Table of minimum direct gap, density, volume per atom and effective electron mass for crystals that contain lutetium

Each row holds one of 13 crystals that contain lutetium. The columns give minimum direct gap, density, volume per atom and effective electron mass. The values come from calculations with LDA in VASP 6.6.1.

| crystal | minimum direct gap (eV) | density (g/cm³) | volume per atom (Å³) | electron mass (mₑ) |
|---|---|---|---|---|
| Lu2CdS4 (spinel) | 0.798 | 6.12 | 22.90 | 0.20 |
| Lu2ScGaS6 (P-6m2) | 0.606 | 5.03 | 21.69 | 0.33 |
| LaLu2YO6 (P-3m1) | 3.154 | 7.58 | 14.76 | 0.43 |
| La3LuO6 (Cm) | 3.873 | 7.75 | 14.73 | 1.31 |
| Lu2GaBiO6 (P-6m2) | 2.918 | 8.85 | 13.60 | 0.63 |
| LuYO3 (R-3c) | 3.650 | 7.88 | 13.14 | 0.48 |
| LuScNb2O8 (I-4m2) | 3.541 | 5.67 | 13.04 | 0.99 |
| Lu2YGaO6 (P-6m2) | 3.176 | 7.74 | 12.98 | 0.42 |
| Lu2GaInO6 (P-3m1) | 1.577 | 8.12 | 12.89 | 0.24 |
| LaLuAl2O6 (P-3m1) | 3.901 | 6.47 | 11.90 | 0.40 |
| LuScO3 (P3m1) | 4.270 | 7.94 | 11.21 | 0.98 |
| Lu2AlGaO6 (C2/m) | 4.011 | 8.58 | 10.51 | 0.40 |
| LaLuAl2O6 (R32) | 4.940 | 7.65 | 10.07 | 1.62 |

The minimum direct gap is largest for LaLuAl2O6 (R32) (4.940 eV). It is smallest for Lu2ScGaS6 (0.606 eV). Where the minimum direct gap is larger, the volume per atom is usually smaller.

One exception is La3LuO6. Its minimum direct gap of 3.873 eV exceeds the 1.577 eV of Lu2GaInO6. Its volume per atom, 14.73 Å³, is nevertheless larger than the 12.89 Å³ of Lu2GaInO6. Split the table by whether the crystals contain aluminium. The 3 that do have a mean minimum direct gap of 4.284 eV. The others have a mean of 2.756 eV.